Values of band gap and volume per atom for 14 crystals of space group I-4 follow. They were calculated with PBE+D3 in SIESTA 5.4.2.

```
crystal     band gap (eV)  volume per atom (Å³)
AlGa4As5              0.7                 23.60
Ga2CdSe4              1.4                 26.12
SiGe5Sn2              0.0                 26.43
ZnGa2Te4              1.1                 30.28
Ga5AsP4               1.4                 21.45
Mg2SiSnP4             1.6                 23.12
Ga2CdTe4              1.1                 32.52
Cu2HgSiSe4            0.2                 23.09
AlGa4P5               1.7                 20.80
LiH2N                 3.4                  7.66
AlGaAg2Te4            0.8                 30.94
AlGa4Sb5              0.2                 29.80
Ga2CdS4               2.3                 22.71
AlGa4N5               2.2                 11.46
```

Of all entries, LiH2N has the largest band gap and SiGe5Sn2 the smallest band gap, at 3.4 eV and 0.0 eV. As the band gap rises, the volume per atom mostly falls. ZnGa2Te4 is an exception: its band gap is larger than that of Cu2HgSiSe4 (1.1 eV against 0.2 eV), yet its volume per atom is larger (30.28 Å³ against 23.09 Å³). The series Ga2CdS4 2.3 eV, Ga2CdSe4 1.4 eV, Ga2CdTe4 1.1 eV changes one element down a group, and the band gap drops with each step. For the 3 crystals that contain silicon, the band gap averages 0.6 eV. The remaining crystals average 1.5 eV.